The table lists the effective electron mass, mean nearest-neighbour distance and density of 8 crystals that contain indium, calculated with r2SCAN+rVV10 in the unnamed plane-wave code.

```
crystal               electron mass (mₑ)  mean nearest-neighbour distance (Å)  density (g/cm³)
Ga2In3P5 (I-4m2)                    0.11                                2.444            4.566
In2AsP (P3m1)                       0.04                                2.573            5.204
In4Se3S (P3m1)                      0.13                                2.613            5.255
GaIn3Se3S (P3m1)                    0.13                                2.570            5.172
AlIn3O6 (R3)                        0.24                                1.988            6.790
Y3GaInN5 (R3m)                      0.46                                2.338            6.632
In2Se3 (Pnma)                       0.16                                2.593            5.163
Zn2AlInO5 (P6_3/mmc)                0.28                                1.942            5.776
```

Y3GaInN5 tops the table in effective electron mass with 0.46 mₑ, while In2AsP is at the bottom with 0.04 mₑ. On the whole, the density is higher where the effective electron mass is larger. In2Se3 goes against this: its effective electron mass is larger than that of In2AsP (0.16 mₑ against 0.04 mₑ), yet its density is lower (5.163 g/cm³ against 5.204 g/cm³).